Table of mean nearest-neighbour distance, formation energy and density for crystals of space group Pm-3m

Mean nearest-neighbour distance, formation energy and density, calculated with PET-OMat-S in UPET 0.3.1, for 13 crystals of space group Pm-3m. Values are below. Mean atomic mass is not a calculated result. It follows from the formula.

| crystal | mean nearest-neighbour distance (Å) | mean atomic mass (u) | formation energy (eV/atom) | density (g/cm³) |
|---|---|---|---|---|
| Nb15In | 2.85 | 94.3 | 0.0066 | 8.44 |
| Li3SbTe4 | 2.99 | 81.6 | -0.3038 | 5.07 |
| Ca4Te3S | 3.13 | 71.9 | -1.7042 | 3.90 |
| Ca4TeSe3 | 3.04 | 65.6 | -1.8968 | 3.86 |
| Co3SnC | 2.08 | 61.5 | -0.0087 | 9.02 |
| Fe3SnC | 2.07 | 59.7 | 0.0144 | 8.86 |
| GaFe3P | 2.26 | 53.6 | 0.1992 | 6.16 |
| Ti8Mn4Be3Os | 2.58 | 51.2 | -0.2956 | 6.38 |
| Al4Ni11Cu | 2.45 | 51.1 | -0.3779 | 7.46 |
| NiPd3Si8 | 2.41 | 50.2 | -0.2399 | 5.35 |
| Cr3CuN | 2.05 | 46.7 | -0.1075 | 7.17 |
| Co3NiSi8 | 2.32 | 38.3 | -0.4457 | 4.96 |
| CeB6 | 1.84 | 29.3 | -0.5048 | 4.86 |

Formation energy runs from -1.8968 eV/atom for Ca4TeSe3 up to 0.1992 eV/atom for GaFe3P. Sorting by density roughly sorts by formation energy too. A higher density mostly goes with a higher formation energy.

Compare Co3SnC and GaFe3P. Co3SnC has the higher density, 9.02 g/cm³ against 6.16 g/cm³. But its formation energy is lower, -0.0087 eV/atom against 0.1992 eV/atom. 3 crystals contain tellurium. Their mean formation energy is -1.3016 eV/atom. The others average -0.1760 eV/atom.